For 8 films with (11-20) faces that contain arsenic, the band gap and ionisation energy given here were calculated with LDA, using SIESTA 5.4.2. The calculations start from structures that had been relaxed beforehand with PBE.

| crystal | crystal structure | film | band gap (eV) | ionisation energy (eV) |
|---|---|---|---|---|
| K4BeAsP(11-20) | R3m | 11.3 Å | 0.548 | 2.41 |
| GaIn2Sb2As(11-20) | P3m1 | 6.7 Å | 0.359 | 4.86 |
| Y4CdAs4S(11-20) | R3m | 4.5 Å | 0.838 | 4.94 |
| Al2InSb2As(11-20) | P3m1 | 8.7 Å | 0.907 | 4.95 |
| Ga5SbAs2P2(11-20) | R3m | 8.1 Å | 0.979 | 5.09 |
| InAs(11-20) | wurtzite | 6.5 Å | 1.049 | 5.39 |
| Ga5As4P(11-20) | R3m | 4.0 Å | 1.633 | 5.46 |
| AlIn2AsP2(11-20) | P3m1 | 4.2 Å | 1.925 | 5.59 |

Of all entries, K4BeAsP(11-20) has the lowest ionisation energy at 2.41 eV, and AlIn2AsP2(11-20) the highest at 5.59 eV. As a rule, though with some exceptions, the crystals with the larger band gaps also have the higher ionisation energies. For K4BeAsP(11-20) (band gap 0.548 eV, ionisation energy 2.41 eV) and GaIn2Sb2As(11-20) (band gap 0.359 eV, ionisation energy 4.86 eV), the tendency fails: the larger band gap belongs to K4BeAsP(11-20), yet its ionisation energy is lower.